**Band gap and ionisation energy for a set of sheets that contain tungsten**

The table below lists the band gap and ionisation energy of 6 sheets that contain tungsten, all calculated with r2SCAN+rVV10 in VASP 6.6.1. These calculations start from structures that had already been relaxed with rev-vdW-DF2.

| crystal | form | band gap (eV) | ionisation energy (eV) |
|---|---|---|---|
| WS2 | single layer | 2.014 | 5.9 |
| WMoSe4 | single layer | 1.617 | 5.4 |
| WSe2 | parallel, Se over Se | 1.599 | 5.3 |
| WTeSe | 2 layers | 1.181 | 4.9 |
| WMoTe4 | 2 layers | 1.075 | 4.9 |
| WTe2 | 3 layers | 1.047 | 4.8 |

On the whole, a higher ionisation energy goes along with a larger band gap in this set. For the 3 crystals that contain tellurium, the mean band gap is 1.101 eV. The rest of the table averages 1.743 eV. Looking at the band gap, the extremes are WS2 at 2.014 eV and WTe2 at 1.047 eV.